The table lists the substitution energy and maximum atomic spin moment of 10 bismuth-doped crystals, calculated with r2SCAN+D3(BJ) in VASP.

```
crystal,crystal structure,defect,substitution energy (eV),max. spin moment of an atom (μB)
MoS2,R3m,"Bi-doped, cell of 36 atoms",6.0,0.250
W2Se3S,P3m1,"Bi-doped, cell of 24 atoms",5.3,0.224
HfS3,P2_1/m,"Bi-doped, cell of 32 atoms",4.5,0.267
SiS2,P2_1/c,"Bi-doped, cell of 36 atoms",2.9,0.214
TiPtTe2Se2,P-3m1,"Bi-doped, cell of 24 atoms",2.2,0.076
Sb2S3,Pnma,"Bi-doped, cell of 40 atoms",2.0,0.261
TiS3,P2_1/m,"Bi-doped, cell of 32 atoms",1.8,0.227
VPt3S8,P-3m1,"Bi-doped, cell of 36 atoms",1.6,1.430
SnS2,CdI2 type,"Bi-doped, cell of 27 atoms",1.5,0.086
HgSe,P3_221,"Bi-doped, cell of 24 atoms",1.3,0.296
```

Bi-doped VPt3S8 has the largest maximum atomic spin moment in the table, 1.430 μB, and Bi-doped TiPtTe2Se2 has the smallest maximum atomic spin moment, 0.076 μB. Knowing the substitution energy of a crystal in this table tells little about its maximum atomic spin moment.

Only neutral defects are considered. Their energies assume that atoms are exchanged with the pure elements.